Calculated defect formation energy, maximum shift of a host atom and outward shift of the neighbours of hafnium vacancies

In this table you will find 9 hafnium vacancies. I computed their defect formation energy, maximum shift of a host atom and outward shift of the neighbours with MACE-MPA-0, running MACE.

| crystal | crystal structure | defect | defect formation energy (eV) | max. shift of a host atom (Å) | mean outward shift of neighbours (Å) |
|---|---|---|---|---|---|
| HfTiSi4 | Amm2 | Hf vacancy, cell of 29 atoms | 3.52 | 0.199 | -0.11 |
| HfRu | Cmmm | Hf vacancy, −2% biaxial strain in the (110) plane, cell of 31 atoms | 1.79 | 0.118 | -0.03 |
| HfZn2 | cubic Laves | Hf vacancy, cell of 23 atoms | 1.24 | 0.165 | -0.01 |
| HfTaC2 | R-3m | Hf vacancy, cell of 27 atoms | 5.86 | 0.077 | 0.08 |
| Hf3CN2 | I4/mmm | Hf vacancy (next to 4 C and 2 N), cell of 29 atoms | 4.97 | 0.111 | 0.08 |
| ZrHfC2 | R-3m | Hf vacancy, +1% biaxial strain in the (0001) plane, cell of 31 atoms | 8.13 | 0.113 | 0.11 |
| Zr2HfTiN2 | Amm2 | Hf vacancy, cell of 23 atoms | 2.96 | 0.181 | 0.11 |
| Ba2ZrHfO6 | P4/mmm | Hf vacancy, cell of 39 atoms | 16.24 | 0.184 | 0.12 |
| ZrHf2TiO8 | Pm | Hf vacancy (site 1 of 2), cell of 23 atoms | 14.42 | 1.291 | 0.27 |

Of the crystals in the table, the Hf vacancy in ZrHf2TiO8 has the largest outward shift of the neighbours (0.27 Å) and the Hf vacancy in HfTiSi4 the smallest (-0.11 Å). As a rough rule, the higher the defect formation energy, the larger the outward shift of the neighbours, with some exceptions. Compare the Hf vacancy in HfTiSi4 and the Hf vacancy in HfZn2. The defect formation energy is 3.52 eV for the Hf vacancy in HfTiSi4 and 1.24 eV for the Hf vacancy in HfZn2, the outward shift of the neighbours -0.11 Å and -0.01 Å. Here the crystal with the higher defect formation energy has the smaller outward shift of the neighbours, contrary to the trend. Another exception I want to point out is the Hf vacancy in HfTaC2 against the Hf vacancy in Zr2HfTiN2: the Hf vacancy in HfTaC2 has the higher defect formation energy (5.86 eV versus 2.96 eV), but its outward shift of the neighbours of 0.08 Å is smaller than the 0.11 Å of the Hf vacancy in Zr2HfTiN2. Among the 4 crystals that contain zirconium, the outward shift of the neighbours averages 0.15 Å. Among the others it averages 0.00 Å. Every defect considered is neutral, and I measure its energy against the pure elements as the source and sink of atoms.